Calculated band gap and electron affinity for films with (110) faces

Below are 6 films with (110) faces with their band gap and electron affinity, each calculated with LDA using SIESTA 5.4.2. Structure relaxation was done separately, with HSE06.

| crystal | crystal structure | film | band gap (eV) | electron affinity (eV) |
|---|---|---|---|---|
| GaAlAs2(110) | I-42d | 14.0 Å | 0.826 | 4.375 |
| CdSn4Se5(110) | I4/m | 13.2 Å | 0.477 | 3.995 |
| TaNO(110) | P2_1/c | 10.5 Å | 1.708 | 3.811 |
| ScTaO4(110) | P2/c | 11.0 Å | 3.325 | 3.354 |
| HfO2(110) | Pca2_1 | 7.2 Å | 3.906 | 2.107 |
| Cs4TlCl5(110) | I4 | 15.1 Å | 4.010 | 1.004 |

Cs4TlCl5(110) has the largest band gap in the table (4.010 eV), and CdSn4Se5(110) has the smallest (0.477 eV). Band gap and electron affinity mostly move in opposite directions here. Compare GaAlAs2(110) and CdSn4Se5(110): the band gap is 0.826 eV against 0.477 eV, the electron affinity 4.375 eV against 3.995 eV, so GaAlAs2(110) combines a larger band gap with an electron affinity that is larger.